# Calculated density and mean nearest-neighbour distance of crystals of space group I4mm

The table below lists the calculated density and mean nearest-neighbour distance of 20 crystals of space group I4mm, obtained with PBE in CP2K 2026.2. The mean atomic mass is not a calculated result but follows directly from the chemical formula.

```json
[
  {"crystal": "ZrMoS5", "mean atomic mass (u)": 49.6, "density (g/cm³)": 2.304, "mean nearest-neighbour distance (Å)": 2.3034},
  {"crystal": "HfMoS5", "mean atomic mass (u)": 62.1, "density (g/cm³)": 2.982, "mean nearest-neighbour distance (Å)": 2.2923},
  {"crystal": "ZrMoSe5", "mean atomic mass (u)": 83.1, "density (g/cm³)": 3.303, "mean nearest-neighbour distance (Å)": 2.4337},
  {"crystal": "YAlInP3", "mean atomic mass (u)": 53.9, "density (g/cm³)": 4.369, "mean nearest-neighbour distance (Å)": 2.6052},
  {"crystal": "HfMoO5", "mean atomic mass (u)": 50.6, "density (g/cm³)": 4.386, "mean nearest-neighbour distance (Å)": 1.8672},
  {"crystal": "TaNbO5", "mean atomic mass (u)": 50.6, "density (g/cm³)": 4.420, "mean nearest-neighbour distance (Å)": 1.9093},
  {"crystal": "RbKHgO2", "mean atomic mass (u)": 71.4, "density (g/cm³)": 4.826, "mean nearest-neighbour distance (Å)": 2.3081},
  {"crystal": "Sr3ZrHfO7", "mean atomic mass (u)": 53.7, "density (g/cm³)": 5.880, "mean nearest-neighbour distance (Å)": 2.2066},
  {"crystal": "YInPdO4", "mean atomic mass (u)": 53.4, "density (g/cm³)": 6.840, "mean nearest-neighbour distance (Å)": 2.1482},
  {"crystal": "CaHfCuO4", "mean atomic mass (u)": 49.4, "density (g/cm³)": 6.944, "mean nearest-neighbour distance (Å)": 2.0419},
  {"crystal": "BaCaHf2O6", "mean atomic mass (u)": 63.0, "density (g/cm³)": 7.287, "mean nearest-neighbour distance (Å)": 2.1742},
  {"crystal": "BaPtSb3", "mean atomic mass (u)": 139.5, "density (g/cm³)": 7.892, "mean nearest-neighbour distance (Å)": 2.9318},
  {"crystal": "GaBiTeO2", "mean atomic mass (u)": 87.7, "density (g/cm³)": 7.960, "mean nearest-neighbour distance (Å)": 2.3912},
  {"crystal": "HfTi2CN2", "mean atomic mass (u)": 52.4, "density (g/cm³)": 8.206, "mean nearest-neighbour distance (Å)": 2.1222},
  {"crystal": "TiTaVC3", "mean atomic mass (u)": 52.6, "density (g/cm³)": 8.581, "mean nearest-neighbour distance (Å)": 2.1078},
  {"crystal": "Zr2HfCN2", "mean atomic mass (u)": 66.8, "density (g/cm³)": 8.983, "mean nearest-neighbour distance (Å)": 2.2857},
  {"crystal": "LaInRh2Pb", "mean atomic mass (u)": 133.3, "density (g/cm³)": 9.345, "mean nearest-neighbour distance (Å)": 2.8203},
  {"crystal": "LaRhPb3", "mean atomic mass (u)": 172.7, "density (g/cm³)": 10.030, "mean nearest-neighbour distance (Å)": 2.8443},
  {"crystal": "Hf2Nb2MoN5", "mean atomic mass (u)": 70.9, "density (g/cm³)": 10.588, "mean nearest-neighbour distance (Å)": 2.1961},
  {"crystal": "HfTaNbC3", "mean atomic mass (u)": 81.4, "density (g/cm³)": 11.651, "mean nearest-neighbour distance (Å)": 2.2410}
]
```

Of all entries, BaPtSb3 shows the largest mean nearest-neighbour distance, 2.9318 Å, and HfMoO5 the smallest, 1.8672 Å. The mean atomic mass and the mean nearest-neighbour distance tend to rise together, with a higher mean atomic mass generally accompanied by a larger mean nearest-neighbour distance. Not every crystal follows this pattern. Compare BaCaHf2O6 and ZrMoS5, whose mean atomic mass values are 63.0 u and 49.6 u, respectively. Although the mean atomic mass of BaCaHf2O6 is higher, its mean nearest-neighbour distance (2.1742 Å) is smaller than that of ZrMoS5 (2.3034 Å).